### Mean nearest-neighbour distance and band gap of crystals of space group P-1

The table below lists mean nearest-neighbour distance and band gap for 12 crystals of space group P-1, calculated with r2SCAN in VASP. Note on the mass column: it is determined by the formula and involves no calculation.

```
crystal         mean atomic mass (u)  mean nearest-neighbour distance (Å)  band gap (eV)
Na5H7Se4O18                     21.3                                1.504            4.2
LaB2BrO4                        38.1                                1.686            4.1
Li3InMo2As2O14                  31.9                                1.786            3.3
MgGe2O5                         31.2                                1.817            3.4
CaGe2O5                         33.2                                1.841            3.4
HfSiGeSnO8                      43.8                                1.861            2.9
Li2VWO4                         39.1                                2.035            0.0
La4LuSc3O12                     52.9                                2.167            4.4
CuWS4                           62.6                                2.234            0.0
Pt4Se3S                        131.2                                2.380            0.3
AlCu                            45.3                                2.446            0.0
WSnTe2Se2                      119.3                                2.644            0.0
```

The 8 crystals that contain oxygen have a mean band gap of 3.2 eV, the rest a mean of 0.1 eV. Band gap and mean nearest-neighbour distance run against each other here: a larger band gap mostly comes with a smaller mean nearest-neighbour distance. Compare La4LuSc3O12 with Li3InMo2As2O14: band gap 4.4 eV against 3.3 eV, so La4LuSc3O12 has the larger band gap. Its mean nearest-neighbour distance, 2.167 Å, is still larger than the 1.786 Å of Li3InMo2As2O14.